**Mean nearest-neighbour distance and density of states near the Fermi level of crystals that contain gold, as calculated**

What you see in the table are the mean nearest-neighbour distance and density of states near the Fermi level of 13 crystals that contain gold, calculated with PBE using Quantum ESPRESSO. The mean atomic mass is just the formula's atomic masses averaged, so it is not an output of the calculations.

| crystal | mean atomic mass (u) | mean nearest-neighbour distance (Å) | DOS within 0.2 eV of the Fermi level (states/eV per atom) |
|---|---|---|---|
| BeAu2 (I4/mmm) | 134 | 2.526 | 0.24 |
| Cu2AuSn (F-43m) | 111 | 2.785 | 0.25 |
| InCu2Au (F-43m) | 110 | 2.755 | 0.28 |
| CdAu4 (R-3m) | 180 | 2.936 | 0.30 |
| ScAuC2 (P4/nmm) | 66 | 1.816 | 0.34 |
| CuAgAu2Sn2 (Immm) | 134 | 2.772 | 0.35 |
| InAu (P-3m1) | 156 | 2.816 | 0.38 |
| Tl2Au (I4/mcm) | 202 | 3.061 | 0.40 |
| Mg2NiAu (P4/mmm) | 76 | 2.768 | 0.46 |
| GaNiCuAu (F-43m) | 97 | 2.620 | 0.46 |
| Cu2AuBi (F-43m) | 133 | 2.884 | 0.47 |
| CrAu4 (I4/m) | 168 | 2.874 | 0.49 |
| ZrInFeAu (P4mm) | 115 | 2.818 | 0.57 |

If you scan the mean nearest-neighbour distance column, the top value belongs to Tl2Au with 3.061 Å and the bottom value to ScAuC2 with 1.816 Å. Roughly speaking, the crystals that have the larger mean nearest-neighbour distance are also the ones with the higher mean atomic mass, though there are exceptions. Not every pair fits. For Cu2AuSn the mean nearest-neighbour distance is 2.785 Å and for BeAu2 it is 2.526 Å, so Cu2AuSn is ahead there. Its mean atomic mass, however, is lower: 111 u for Cu2AuSn, 134 u for BeAu2. There is a further exception when you compare Cu2AuBi with InAu. The mean nearest-neighbour distance of Cu2AuBi is larger (2.884 Å versus 2.816 Å). Its mean atomic mass is nevertheless lower, 133 u against 156 u for InAu.